Calculated net spin moments per atom of crystals that contain sulfur

For 14 crystals that contain sulfur, we collect here the net spin moments per atom as calculated with PBE using CP2K 2026.2. The geometries were taken from an earlier relaxation carried out with PBEsol. The mean atomic mass is included for reference. It follows from the formula and is not an outcome of the calculations.

```
crystal     structure  mean atomic mass (u)  net moment per atom (μB)
MnPb4Te3S2       C2/m                   133                      0.50
InCo3BiS2        R-3m                    81                      0.13
MnTeS          Pca2_1                    72                      0.38
HfCrAgS4         P2/m                    67                      0.43
HfVS4          P2_1/c                    60                      0.17
MnAg2GeS4       I-42m                    59                      0.62
ZrCrAgS4         P2/m                    54                      0.43
BaFe2S4        P6_322                    54                      0.00
CaMnSeS            Cm                    52                      0.00
TiNb2VS8           Cm                    45                      0.00
CrCuS2            R3m                    45                      0.75
MnS            Cmc2_1                    43                      0.00
MnS2             Pnnm                    40                      0.00
FeSO4F           C2/c                    24                      0.71
```

Knowing the net spin moment per atom of a crystal here tells us little about its mean atomic mass. Taken as a group, the 3 crystals that contain chromium show a mean net spin moment per atom of 0.54 μB. For the remaining crystals the mean is 0.23 μB.